The following table holds calculated density of states near the Fermi level, outward shift of the neighbours and maximum shift of a host atom for 7 point defects in crystals that contain beryllium. The calculations used r2SCAN and were run in VASP.

| crystal | crystal structure | defect | DOS within 0.4 eV of the Fermi level (states/eV per atom) | mean outward shift of neighbours (Å) | max. shift of a host atom (Å) |
|---|---|---|---|---|---|
| TiBe12 | I4/mmm | Ti-on-Be antisite (12-fold site), cell of 26 atoms | 0.213 | 0.20 | 0.81 |
| HfBe2 | P6/mmm | Hf vacancy, cell of 35 atoms | 0.503 | 0.02 | 0.12 |
| LiBeCuIr | F-43m | Be-on-Ir antisite, cell of 32 atoms | 0.240 | 0.02 | 0.10 |
| ZrHfBe10 | P6/mmm | Be vacancy (site 3 of 3), cell of 35 atoms | 0.273 | 0.01 | 0.06 |
| BeAu | P2_13 | Au vacancy, cell of 31 atoms | 0.256 | -0.01 | 0.16 |
| Be2AlGaIr4 | R-3m | Be-on-Ga antisite, cell of 32 atoms | 0.344 | -0.05 | 0.06 |
| Ti3Be2Ga | P-3m1 | Be-on-Ti antisite (next to 6 Be, 2 Ga and 6 Ti), cell of 36 atoms | 0.577 | -0.12 | 0.30 |

- No crystal here exceeds the Be-on-Ti antisite in Ti3Be2Ga in density of states near the Fermi level, and none falls below the Ti-on-Be antisite in TiBe12.
- A larger outward shift of the neighbours is, for the most part, accompanied by a lower density of states near the Fermi level.
- Compare the Hf vacancy in HfBe2 and the Au vacancy in BeAu: the first has the larger outward shift of the neighbours, 0.02 Å against -0.01 Å, but its density of states near the Fermi level is higher, 0.503 states/eV per atom against 0.256 states/eV per atom.